This table covers 17 crystals that contain tin. Their elastic constant C44 and shear modulus were calculated in GPAW at the PBEsol level.

<table>
<tr><th>crystal</th><th>C44 (GPa)</th><th>shear modulus (GPa)</th></tr>
<tr><td>LuHgSn (half-Heusler)</td><td>1.2</td><td>1.9</td></tr>
<tr><td>CsRbSnBr6 (F-43m)</td><td>8.2</td><td>6.4</td></tr>
<tr><td>Au3Sn (Cu3Au type)</td><td>6.3</td><td>8.6</td></tr>
<tr><td>KSnBi (P6_3mc)</td><td>12.6</td><td>12.2</td></tr>
<tr><td>NaSnSb (P6_3mc)</td><td>13.5</td><td>12.6</td></tr>
<tr><td>CdSnO2 (I4mm)</td><td>21.0</td><td>22.4</td></tr>
<tr><td>ZnSnSb2 (I-42d)</td><td>31.1</td><td>24.2</td></tr>
<tr><td>Li2AuSn (F-43m)</td><td>53.7</td><td>29.0</td></tr>
<tr><td>CuAuSn2 (P-3m1)</td><td>43.6</td><td>32.0</td></tr>
<tr><td>SnPbSeS (R3m)</td><td>51.2</td><td>32.3</td></tr>
<tr><td>Ge5Sn3 (P-43m)</td><td>42.0</td><td>33.7</td></tr>
<tr><td>Sn5C3 (P-43m)</td><td>43.1</td><td>37.0</td></tr>
<tr><td>Si2Ge3Sn (I-4m2)</td><td>55.2</td><td>46.0</td></tr>
<tr><td>MgSnN2 (P3m1)</td><td>48.0</td><td>57.4</td></tr>
<tr><td>CaAl2SnO6 (R-3)</td><td>37.1</td><td>67.9</td></tr>
<tr><td>Si2SnC3 (P3m1)</td><td>113.0</td><td>133.7</td></tr>
<tr><td>Si7SnC8 (F-43m)</td><td>208.1</td><td>161.9</td></tr>
</table>

In this set, the shear modulus is highest for Si7SnC8 (161.9 GPa) and lowest for LuHgSn (1.9 GPa). On the whole, entries whose elastic constant C44 is higher also show a higher shear modulus. Li2AuSn runs against this trend: its elastic constant C44 is higher than that of CaAl2SnO6 (53.7 GPa against 37.1 GPa), yet its shear modulus, at 29.0 GPa, is lower than the 67.9 GPa of CaAl2SnO6. For the 3 crystals that contain silicon, the mean shear modulus is 113.9 GPa, compared with 27.0 GPa for all other entries.